We calculated defect formation energy and gap between filled and empty levels for 17 point defects in crystals that contain silicon. All values come from PBE calculations carried out in VASP.

| crystal | crystal structure | defect | defect formation energy (eV) | gap between filled and empty levels (eV) |
|---|---|---|---|---|
| Si3GeO8 | C2 | O vacancy (site 4 of 4), cell of 23 atoms | 5.02 | 4.495 |
| SiGeN2O | Cm | O vacancy, −1.5% biaxial strain in the (001) plane, cell of 34 atoms | 3.91 | 3.549 |
| TaInSi2O8 | I-4m2 | O interstitial, cell of 37 atoms | 2.53 | 3.075 |
| SiGeO4 | P2_1/c | Si-on-Ge antisite, cell of 36 atoms | −2.92 | 2.723 |
| SiGe3O8 | C2 | Ge interstitial, cell of 25 atoms | 1.89 | 2.564 |
| Si5SnC6 | P3m1 | C-on-Si antisite (site 3 of 5), cell of 48 atoms | 4.29 | 0.806 |
| Si4SnC5 | P3m1 | Sn-on-C antisite (site 5 of 5), cell of 30 atoms | 6.28 | 0.767 |
| Si5GeSn2 | Cm | Si interstitial, cell of 33 atoms | 2.46 | 0.084 |
| SiGe2Sn | Cm | Si-on-Ge antisite (site 4 of 4), cell of 32 atoms | 0.11 | 0.024 |
| NiRuSi2 | Pmn2_1 | Ru-on-Ni antisite, cell of 32 atoms | 0.43 | 0.000 |
| Si3N4 | P6_3/m | N vacancy (site 1 of 2), cell of 41 atoms | 3.64 | 0.000 |
| HfPdSi | Pnma | Hf vacancy, cell of 23 atoms | 3.83 | 0.000 |
| Si3GeSn2N8 | Pm | N vacancy (site 7 of 8), cell of 27 atoms | 1.12 | 0.000 |
| SiC | P6_3mc | Si vacancy (site 1 of 2), cell of 31 atoms | 6.32 | 0.000 |
| Mg4SiGe | R-3m | Ge-on-Mg antisite (next to 3 Ge and 1 Si), +1.6% biaxial strain in the (0001) plane, cell of 24 atoms | 1.08 | 0.000 |
| Si3Sn | P-4m2 | Li interstitial, +1.6% biaxial strain in the (001) plane, cell of 33 atoms | −0.03 | 0.000 |
| Si2GeN4 | R3m | N vacancy (site 3 of 4), cell of 27 atoms | 4.84 | 0.000 |

- The defect formation energy ranges from −2.92 eV for the Si-on-Ge antisite in SiGeO4 to 6.32 eV for the Si vacancy in SiC.
- Sorting the crystals by defect formation energy does not bring any clear order into their gaps between filled and empty levels.
- The mean defect formation energy is 5.63 eV for the 3 crystals that contain carbon and 1.99 eV for all other entries.

Each defect is treated as neutral, and its energy is taken for atoms exchanged with the pure elements.